Calculations with PBEsol, run in VASP 6.6.1, supplied the elastic constant C12 and volume per atom of the 12 crystals of space group P4/mmm collected in the table below.

```
crystal    C12 (GPa)  volume per atom (Å³)
NbMoC2         286.2                 10.57
FeNiPd2        160.2                 12.94
CuPbO2         132.6                 13.46
BaHf2PbO6       93.7                 14.10
Ti2NiW         180.7                 14.38
Ti3Cu2W        142.0                 14.59
RbScHf2O6       85.7                 14.69
MgNbPt2         74.5                 15.60
HfNbSi2        173.7                 17.52
Cd2SeS          62.5                 21.08
Mg4SiGe         29.2                 21.25
LiInSe          18.1                 24.48
```

Of all the crystals listed, NbMoC2 has the highest elastic constant C12, namely 286.2 GPa, and LiInSe the lowest, namely 18.1 GPa. In most cases, the crystals with the larger volume per atom turn out to be the ones with the lower elastic constant C12.

The comparison between HfNbSi2 and BaHf2PbO6 breaks the pattern. The volume per atom is 17.52 Å³ for HfNbSi2 and 14.10 Å³ for BaHf2PbO6, but the elastic constant C12 of HfNbSi2, 173.7 GPa, is higher than the 93.7 GPa found for BaHf2PbO6. A mean elastic constant C12 of 178.1 GPa for the 3 crystals that contain niobium stands against 100.5 GPa for all the others.